We calculated the density, minimum direct gap and mean nearest-neighbour distance of 8 crystals that contain calcium with PBE, using SIESTA, and the results are collected in the following table.

<table>
<tr><th>crystal</th><th>density (g/cm³)</th><th>minimum direct gap (eV)</th><th>mean nearest-neighbour distance (Å)</th></tr>
<tr><td>Ba3CaNb2O9 (P-3m1)</td><td>5.730</td><td>2.8</td><td>2.20</td></tr>
<tr><td>CaZn2N2 (P-3m1)</td><td>5.244</td><td>0.8</td><td>2.19</td></tr>
<tr><td>CaZn2As2 (P-3m1)</td><td>5.020</td><td>0.5</td><td>2.64</td></tr>
<tr><td>CaZn2P2 (P-3m1)</td><td>4.018</td><td>1.1</td><td>2.54</td></tr>
<tr><td>CaMgZn2O4 (P-42m)</td><td>3.947</td><td>2.1</td><td>2.04</td></tr>
<tr><td>Na3CaYSe4 (P-43m)</td><td>3.011</td><td>2.8</td><td>2.83</td></tr>
<tr><td>RbCaInP2 (P-4m2)</td><td>2.880</td><td>0.9</td><td>2.90</td></tr>
<tr><td>CaMgFeH6 (F-43m)</td><td>2.742</td><td>1.6</td><td>1.76</td></tr>
</table>

The series CaZn2N2 0.8 eV, CaZn2P2 1.1 eV, CaZn2As2 0.5 eV shows no monotonic trend in the minimum direct gap down the group. A comparison of the minimum direct gap with the mean nearest-neighbour distance reveals no clear trend for the crystals listed. The mean minimum direct gap is 1.1 eV for the 4 crystals that contain zinc and 2.0 eV for the rest of the set.